The maximum gap near the Fermi level, maximum atomic spin moment and defect formation energy of aluminium vacancies in crystals that contain arsenic

This table brings together 6 aluminium vacancies in crystals that contain arsenic and reports their maximum gap near the Fermi level, maximum atomic spin moment and defect formation energy, which we compute with PBE in VASP 6.6.1.

| crystal | crystal structure | defect | max. gap near the Fermi level (eV) | max. spin moment of an atom (μB) | defect formation energy (eV) |
|---|---|---|---|---|---|
| Al4GaAs5 | Imm2 | Al vacancy (site 1 of 2), cell of 29 atoms | 1.0 | 0.1 | 3.89 |
| Al3GaAs2P2 | Pmm2 | Al vacancy (site 2 of 3), cell of 31 atoms | 1.1 | 0.1 | 3.83 |
| Al5AsP4 | R3m | Al vacancy (site 3 of 5), cell of 69 atoms | 1.1 | 0.2 | 5.04 |
| Al2AsP | P3m1 | Al vacancy (next to 1 As and 3 P), cell of 35 atoms | 1.7 | 0.2 | 4.69 |
| AlGa3AsP3 | R3m | Al vacancy, cell of 31 atoms | 0.9 | 0.1 | 4.37 |
| Al6SbAs5 | P3m1 | Al vacancy (site 4 of 6), cell of 35 atoms | 0.5 | 0.1 | 3.23 |

Crystals with a larger maximum gap near the Fermi level tend to have a larger maximum atomic spin moment as well. At the top of the range in maximum gap near the Fermi level stands the Al vacancy in Al2AsP with 1.7 eV. At the bottom stands the Al vacancy in Al6SbAs5 with 0.5 eV.

All defects here are neutral. Their energies assume that atoms are exchanged with the pure elements.